### Work function and mean nearest-neighbour distance of films with (100) faces that contain nitrogen

Below are 17 films with (100) faces that contain nitrogen with their work function and mean nearest-neighbour distance. The values come from PBEsol calculations run in the unnamed plane-wave code.

<table>
<tr><th>crystal</th><th>crystal structure</th><th>film</th><th>work function (eV)</th><th>mean nearest-neighbour distance (Å)</th></tr>
<tr><td>CsKNF(100)</td><td>–</td><td>7 Å, K at the surface</td><td>1.215</td><td>2.30</td></tr>
<tr><td>ZrHfN(100)</td><td>Cmmm</td><td>7.5 Å</td><td>3.575</td><td>2.20</td></tr>
<tr><td>YSc2In2N5(100)</td><td>C2/m</td><td>14.0 Å</td><td>5.055</td><td>2.20</td></tr>
<tr><td>Sc3In2N5(100)</td><td>C2/m</td><td>18.4 Å</td><td>5.115</td><td>2.19</td></tr>
<tr><td>ZrTiN(100)</td><td>Cmmm</td><td>13.9 Å</td><td>3.609</td><td>2.12</td></tr>
<tr><td>HfTiN(100)</td><td>Cmmm</td><td>13.9 Å</td><td>3.620</td><td>2.11</td></tr>
<tr><td>Ta2Mo2CN(100)</td><td>I-4m2</td><td>4.3 Å</td><td>4.139</td><td>2.10</td></tr>
<tr><td>Ti5NbN6(100)</td><td>C2/m</td><td>4.5 Å</td><td>3.337</td><td>2.05</td></tr>
<tr><td>RuWN(100)</td><td>P4/nmm</td><td>5.6 Å</td><td>5.028</td><td>2.04</td></tr>
<tr><td>TaNb3N4(100)</td><td>Imm2</td><td>4.4 Å</td><td>4.077</td><td>2.02</td></tr>
<tr><td>TiMoN(100)</td><td>Imma</td><td>6.2 Å</td><td>3.796</td><td>2.00</td></tr>
<tr><td>YAl4N5(100)</td><td>C2/m</td><td>8.7 Å</td><td>4.815</td><td>1.97</td></tr>
<tr><td>CaPdBN(100)</td><td>P4/nmm</td><td>9.3 Å</td><td>3.152</td><td>1.82</td></tr>
<tr><td>Si2Ge2SnPbN8(100)</td><td>–</td><td>14 Å, Pb at the surface</td><td>5.310</td><td>1.82</td></tr>
<tr><td>HfSi2Ge2SnN8(100)</td><td>–</td><td>14 Å, Hf at the surface</td><td>4.312</td><td>1.81</td></tr>
<tr><td>ZrSi2Ge2SnN8(100)</td><td>–</td><td>14 Å, Zr at the surface</td><td>4.062</td><td>1.81</td></tr>
<tr><td>AlB2PN2(100)</td><td>Imm2</td><td>7.7 Å</td><td>4.508</td><td>1.55</td></tr>
</table>

Sorted by mean nearest-neighbour distance, the crystals show no orderly pattern in their work functions. The work function is largest for Si2Ge2SnPbN8(100), at 5.310 eV, and smallest for CsKNF(100), at 1.215 eV. The mean nearest-neighbour distance of Ti5NbN6(100) is 2.05 Å, close to the 2.04 Å of RuWN(100). The work function, however, is 3.337 eV for Ti5NbN6(100) and 5.028 eV for RuWN(100).